The table lists 15 crystals that contain silicon with their volume per atom and density, calculated with r2SCAN in VASP. The mean atomic mass requires no calculation beyond the formula.

\begin{tabular}{lrrr}
\hline
crystal & volume per atom (Å³) & mean atomic mass (u) & density (g/cm³) \\
\hline
Si3N4 (Fd-3m) & 8.2 & 20.04 & 4.0 \\
SiC (CsCl type) & 9.0 & 20.05 & 3.7 \\
Si5CN8 (Pm) & 9.7 & 18.89 & 3.2 \\
HfSi7O16 (P1) & 16.8 & 26.29 & 2.6 \\
W3Si (Im-3m) & 17.4 & 144.90 & 13.8 \\
Si2Sn (cubic Laves) & 18.5 & 58.29 & 5.2 \\
Pt2SiAs2 (I4/mmm) & 18.8 & 113.62 & 10.0 \\
Zr3Si (P6\_3/mmc) & 19.9 & 75.44 & 6.3 \\
Si5Ge (P3m1) & 20.5 & 35.51 & 2.9 \\
Hf2Si (antifluorite) & 20.6 & 128.35 & 10.4 \\
SiGe (Pmma) & 21.4 & 50.36 & 3.9 \\
SiGe2 (P3m1) & 21.8 & 57.78 & 4.4 \\
SiGe3 (P-4m2) & 22.0 & 61.49 & 4.6 \\
ZrSi2 (rutile) & 23.7 & 49.13 & 3.4 \\
SiSn2 (P6/mmm) & 23.9 & 88.50 & 6.2 \\
\hline
\end{tabular}

The density of W3Si, 13.8 g/cm³, is the highest density in the table. At the other end stands HfSi7O16 with 2.6 g/cm³. Crystals with a higher density mostly have a higher mean atomic mass as well. Against the tendency, the mean atomic mass of Si3N4 is lower than that of Si5Ge (20.04 u against 35.51 u), although Si3N4 has the higher density (4.0 g/cm³ against 2.9 g/cm³). The volume per atom of Si5Ge is 20.5 Å³, that of Si3N4 is 8.2 Å³. Since density is the mean atomic mass divided by this volume, the greater room taken by the atoms of Si5Ge makes it the less dense crystal, although its atoms are heavier.